Computed minimum optical phonon frequency, formation energy and volume per atom of crystals of space group P4/mmm

For 10 crystals of space group P4/mmm, the minimum optical phonon frequency, formation energy and volume per atom given below were calculated with MACE-MPA-0 using MACE 0.3.16.

| crystal | min. optical phonon at Γ (cm⁻¹) | formation energy (eV/atom) | volume per atom (Å³) |
|---|---|---|---|
| TiTaB2 | 167.38 | -0.5502 | 11.8 |
| Ti6AlGaC2 | 125.74 | -0.6358 | 14.2 |
| Hf2VCo | 73.96 | -0.1356 | 16.8 |
| LaSnB12 | 27.98 | -0.2193 | 10.4 |
| GaAgTeSe | -65.98 | -0.1760 | 23.5 |
| Ti2NbMoN4 | -72.36 | -1.1710 | 10.1 |
| CuPbO2 | -116.71 | -0.8598 | 14.2 |
| LuYTi2O6 | -150.40 | -3.0640 | 11.7 |
| Ca3Ti2SnO9 | -150.55 | -2.8874 | 12.3 |
| NbPb2SbO6 | -180.91 | -1.6800 | 14.8 |

Of all entries, TiTaB2 has the highest minimum optical phonon frequency (167.38 cm⁻¹) and NbPb2SbO6 has the lowest (-180.91 cm⁻¹). The formation energy and the minimum optical phonon frequency tend to rise together: a higher formation energy usually means a higher minimum optical phonon frequency.

The tendency does not hold for GaAgTeSe and Ti6AlGaC2. Although GaAgTeSe has the higher formation energy, -0.1760 eV/atom compared with -0.6358 eV/atom, its minimum optical phonon frequency of -65.98 cm⁻¹ is lower than the 125.74 cm⁻¹ of Ti6AlGaC2. Hf2VCo and TiTaB2 also do not follow the rule. Judged by formation energy, Hf2VCo ranks above TiTaB2 (-0.1356 eV/atom against -0.5502 eV/atom), whereas its minimum optical phonon frequency is lower than that of TiTaB2, at 73.96 cm⁻¹ compared with 167.38 cm⁻¹. Of the crystals listed, 4 contain oxygen. Their mean minimum optical phonon frequency is -149.64 cm⁻¹, compared with 42.79 cm⁻¹ for the others.

Some frequencies in this table are negative. A negative entry marks an imaginary frequency, so the structure is not stable as given.